This table holds calculated values of the band gaps for 18 crystals that contain magnesium. The calculations were done in VASP at the PBE level. Before these calculations, the structures were relaxed with a different method, r2SCAN. Unlike the other columns, the mean atomic mass needs no calculation of the crystal. The formula fixes it. We should remember that PBE tends to give band gaps below the measured values.

| crystal | structure | band gap (eV) | mean atomic mass (u) |
|---|---|---|---|
| MgSiO3 | P2_1/c | 4.889 | 20.08 |
| NaMgAlO3 | C2/c | 2.655 | 20.38 |
| Mg6ZnO7 | R-3m | 3.568 | 23.09 |
| Mg4ZnO5 | C2/m | 3.589 | 24.26 |
| MgAlGaO4 | Imma | 4.073 | 26.43 |
| CaMg3 | Fm-3m | 0.000 | 28.25 |
| NaMgAlS3 | C2/c | 2.202 | 28.41 |
| MgZnAl2Ga2O8 | Imm2 | 3.662 | 29.36 |
| MgZnO2 | R-3m | 2.291 | 30.42 |
| MgCdSeS | P3m1 | 1.727 | 61.94 |
| Mg2ZnCdSe4 | P4/mmm | 0.000 | 67.79 |
| MgZn8CdSe10 | P3m1 | 0.991 | 72.47 |
| MgTe2 | Pa-3 | 1.157 | 93.17 |
| CaMg3Te8 | R-3 | 1.254 | 94.48 |
| MgCd3HgSe5 | Cm | 0.513 | 95.70 |
| Ca3MgTe8 | R-3 | 1.696 | 97.11 |
| MgZnCd6Hg2Se10 | P1 | 0.400 | 97.75 |
| MgCd2Te3 | Cmc2_1 | 1.234 | 105.32 |

Crystals with a larger band gap mostly have a lower mean atomic mass, although this is a tendency rather than a strict rule. Not every pair follows this. Although Ca3MgTe8 has a larger band gap than CaMg3 (1.696 eV against 0.000 eV), its mean atomic mass is higher (97.11 u against 28.25 u). Although MgCdSeS and Ca3MgTe8 share nearly the same band gap, 1.727 eV and 1.696 eV, they differ clearly in mean atomic mass, which is 61.94 u for MgCdSeS and 97.11 u for Ca3MgTe8. The mean band gap is 3.532 eV among the 7 crystals that contain oxygen and 1.016 eV among the rest.